Films that contain indium compared by minimum direct gap and electron affinity

The table lists 7 films that contain indium with their minimum direct gap and electron affinity. All values come from r2SCAN calculations run in the unnamed plane-wave code.

| crystal | crystal structure | film | minimum direct gap (eV) | electron affinity (eV) |
|---|---|---|---|---|
| In2S3(10-10) | R-3c | 5.7 Å | 2.3 | 4.461 |
| InSb(110) | zinc blende | 7.0 Å | 1.1 | 4.347 |
| ScInN2(010) | C2/m | 6.5 Å | 0.6 | 3.892 |
| InAs(110) | zinc blende | 19.4 Å | 0.7 | 4.410 |
| GaInSbAs(11-20) | R3m | 4.4 Å | 1.8 | 3.641 |
| In6SbAs2P3(10-10) | P31m | 6.5 Å | 1.5 | 4.202 |
| AlGa2In3P6(100) | C2 | 18.0 Å | 1.5 | 4.013 |

In the table, In2S3(10-10) has the largest electron affinity. That value is 4.461 eV. At the other end sits GaInSbAs(11-20), with 3.641 eV. Now compare the minimum direct gap with the electron affinity. In this table there is no clear relation between them.